Maximum gap near the Fermi level and distance to the site's neighbours across magnesium-doped crystals

Below are maximum gap near the Fermi level and distance to the site's neighbours of 19 magnesium-doped crystals. All values come from PBEsol calculations in VASP.

| crystal | crystal structure | defect | max. gap near the Fermi level (eV) | mean distance to neighbours (Å) |
|---|---|---|---|---|
| BiSbTe3 | – | Mg-doped, sheet, cell of 30 atoms | 0.6 | 2.9445 |
| Al2GaInSb4 | Cm | Mg-doped, cell of 32 atoms | 0.5 | 2.7629 |
| Cs2AgBiBr6 | Fm-3m | Mg-doped, cell of 40 atoms | 1.0 | 2.6970 |
| ZnSe | wurtzite | Mg-doped, cell of 36 atoms | 1.3 | 2.5411 |
| GaInP2 | P3m1 | Mg-doped, cell of 32 atoms | 0.8 | 2.4809 |
| ZnS | P6_3mc | Mg-doped, cell of 36 atoms | 2.1 | 2.4154 |
| Y3Sc2InN6 | P2/m | Mg-doped, cell of 24 atoms | 0.7 | 2.3882 |
| Sc5InN6 | P2/m | Mg-doped, cell of 24 atoms | 0.8 | 2.2783 |
| HfO2 | Pca2_1 | Mg-doped, cell of 24 atoms | 4.2 | 2.1912 |
| SrCO3 | R-3c | Mg-doped, cell of 40 atoms | 4.5 | 2.1653 |
| Al2GaIn3N6 | Cm | Mg-doped, cell of 36 atoms | 0.9 | 2.0965 |
| AlN | wurtzite | Mg-doped, cell of 36 atoms | 3.9 | 2.0393 |
| Al2GaN3 | Cmc2_1 | Mg-doped, cell of 24 atoms | 3.1 | 2.0358 |
| Al5GaN6 | P3m1 | Mg-doped, cell of 48 atoms | 3.4 | 2.0306 |
| AlCuO2 | P6_3/mmc | Mg-doped, −1% biaxial strain in the (0001) plane, cell of 32 atoms | 2.0 | 1.9805 |
| Zn3AlGaO6 | R3m | Mg-doped, cell of 44 atoms | 1.5 | 1.9698 |
| Zn3CdO4 | Pm | Mg-doped, cell of 32 atoms | 0.4 | 1.9618 |
| Ag2O | Cmme | Mg-doped, +1.6% biaxial strain in the (110) plane, cell of 24 atoms | 0.2 | 1.8828 |
| LaCuO2 | R-3m | Mg-doped, cell of 32 atoms | 1.7 | 1.8783 |

Mg-doped SrCO3 has the largest maximum gap near the Fermi level in the table, 4.5 eV. The smallest maximum gap near the Fermi level, 0.2 eV, belongs to Mg-doped Ag2O. The maximum gap near the Fermi level and the distance to the site's neighbours show no clear relation in this table.